The table below lists the change in volume per atom and distance to the site's neighbours of 10 point defects in crystals that contain lanthanum, as calculated with PBEsol in the unnamed plane-wave code.

```
crystal   crystal structure                                           defect  change in volume (%)  mean distance to neighbours (Å)
La2Al3In               Pmm2                                         8.33% Zn                  -0.3                             2.69
LaAlO3                 R-3c                       Zr-doped, cell of 40 atoms                  -0.3                             2.61
LaHg                 P4/mmm  12.5% Cd, +3% biaxial strain in the (001) plane                   0.1                             3.57
LaSi                   Pnma                       As-doped, cell of 32 atoms                   0.2                             2.69
LaRh3B                Pm-3m                                          14.3% O                   0.4                             2.14
LaVO4              I4_1/amd                       Ti-doped, cell of 36 atoms                   0.7                             1.81
LaCuO3                 R-3c                       Ag-doped, cell of 40 atoms                   2.2                             2.05
La3SnO3                C2/m                        S-doped, cell of 28 atoms                   2.5                             2.79
LaGaO3                 R-3c                                          4.17% P                   3.7                             2.22
La2O3                 P-3m1                       Se-doped, cell of 45 atoms                   4.2                             2.78
```

The 6 crystals that contain oxygen have a mean change in volume per atom of 2.2 %, while the remaining crystals average 0.1 %. No clear connection between the change in volume per atom and the distance to the site's neighbours can be seen in these results.